### Computed maximum atomic spin moment and maximum gap near the Fermi level in point defects in crystals that contain sulfur

Each of the 7 point defects in crystals that contain sulfur below was calculated with LDA in GPAW, and the table gives the resulting maximum atomic spin moment and maximum gap near the Fermi level.

| crystal | crystal structure | defect | max. spin moment of an atom (μB) | max. gap near the Fermi level (eV) |
|---|---|---|---|---|
| Na2SO4 | Fddd | 16.7% V | 0.12 | 4.1 |
| Ge4SN4O | Cm | N vacancy (site 2 of 2), cell of 29 atoms | 0.11 | 1.1 |
| Li3PSeS3 | Cm | Br-doped, cell of 64 atoms | 0.21 | 1.0 |
| S | P3_121 | Br-doped, +1.5% biaxial strain in the (0001) plane, cell of 24 atoms | 0.22 | 0.9 |
| WS2 | – | W-on-S antisite, sheet, cell of 36 atoms | 1.13 | 0.9 |
| Ag3SbS3 | R3c | Ti-doped, cell of 28 atoms | 0.50 | 0.5 |
| K2PtS2 | Immm | Fe-doped, cell of 35 atoms | 1.72 | 0.4 |

The largest maximum gap near the Fermi level in the set belongs to Na2SO4 with 16.7% V at 4.1 eV, the smallest to Fe-doped K2PtS2 at 0.4 eV. Crystals with a larger maximum gap near the Fermi level mostly have a smaller maximum atomic spin moment, though not in every case. One case against the tendency: Na2SO4 with 16.7% V has a maximum gap near the Fermi level of 4.1 eV and the N vacancy in Ge4SN4O one of 1.1 eV, but the maximum atomic spin moment of Na2SO4 with 16.7% V (0.12 μB) is larger than that of the N vacancy in Ge4SN4O (0.11 μB).